The table below lists the mean nearest-neighbour distance, ionisation energy and surface energy of 7 films that contain tellurium, all calculated with PBEsol in GPAW 26.7.0.

```
crystal,crystal structure,film,mean nearest-neighbour distance (Å),ionisation energy (eV),surface energy (J/m²)
SrTe(110),rock salt,7.0 Å,3.26,3.8,0.68
Sn4Pb2Te3Se3(110),P2/m,7.6 Å,2.82,4.9,0.37
Zn5Te4Se(100),Imm2,4.2 Å,2.48,5.4,0.29
Cd2TeSe(100),Pmn2_1,8.9 Å,2.63,5.5,0.28
Cd3Te2Se(010),Imm2,20.2 Å,2.68,5.3,0.27
HgZnTe2(11-20),R3m,8.9 Å,2.64,5.1,0.22
CdHgTeS(11-20),P3m1,4.4 Å,2.52,5.6,0.17
```

The highest surface energy in the table belongs to SrTe(110) (0.68 J/m²), and the lowest to CdHgTeS(11-20) (0.17 J/m²). By and large, the ionisation energy falls as the surface energy rises. Crystals whose surface energy is higher tend to have an ionisation energy that is lower. Zn5Te4Se(100) goes against this: its surface energy is higher than that of HgZnTe2(11-20) (0.29 J/m² against 0.22 J/m²), yet its ionisation energy is higher (5.4 eV against 5.1 eV). Splitting the table, the 3 crystals that contain cadmium average 0.24 J/m² in surface energy, and the rest average 0.39 J/m².